This table brings together 18 crystals that contain boron and their volume per atom and density. The numbers come from PBE calculations run in VASP. We did not calculate the mean atomic mass. It is simply worked out from the chemical formula.

| crystal | structure | volume per atom (Å³) | mean atomic mass (u) | density (g/cm³) |
|---|---|---|---|---|
| TiBH | P6/mmm | 7.8 | 19.89 | 4.22 |
| BeB2C2 | Pmmn | 7.8 | 10.93 | 2.32 |
| Si2B3 | Cmcm | 9.6 | 17.72 | 3.07 |
| B5As2 | Fd-3m | 11.2 | 29.13 | 4.31 |
| B3N | P-6m2 | 11.3 | 11.61 | 1.71 |
| HfB3 | Im-3m | 11.8 | 52.73 | 7.39 |
| BF | Amm2 | 12.0 | 14.90 | 2.06 |
| Si3B | Fm-3m | 12.6 | 23.77 | 3.13 |
| ScBe4Al2B3 | P-6m2 | 12.8 | 16.74 | 2.17 |
| BP2 | I-42d | 13.2 | 24.25 | 3.05 |
| ZrTi2B3 | P4/mmm | 14.1 | 36.56 | 4.31 |
| Ga2B | I4_1/amd | 14.8 | 50.09 | 5.63 |
| LiAl5B | P4/mmm | 14.9 | 21.81 | 2.43 |
| B5As2 | I4/mmm | 15.6 | 29.13 | 3.10 |
| BSe | P2_1/c | 15.7 | 44.89 | 4.76 |
| SrAg2B2 | I4/mmm | 16.0 | 65.00 | 6.76 |
| Hf2B | P6/mmm | 16.6 | 122.60 | 12.29 |
| BBi3 | Cu3Au type | 27.6 | 159.44 | 9.58 |

As a rule of thumb, the volume per atom tends to be larger where the mean atomic mass is higher. There are exceptions. Not every crystal fits, though. HfB3 has a higher mean atomic mass than LiAl5B (52.73 u against 21.81 u), yet a smaller volume per atom (11.8 Å³ against 14.9 Å³).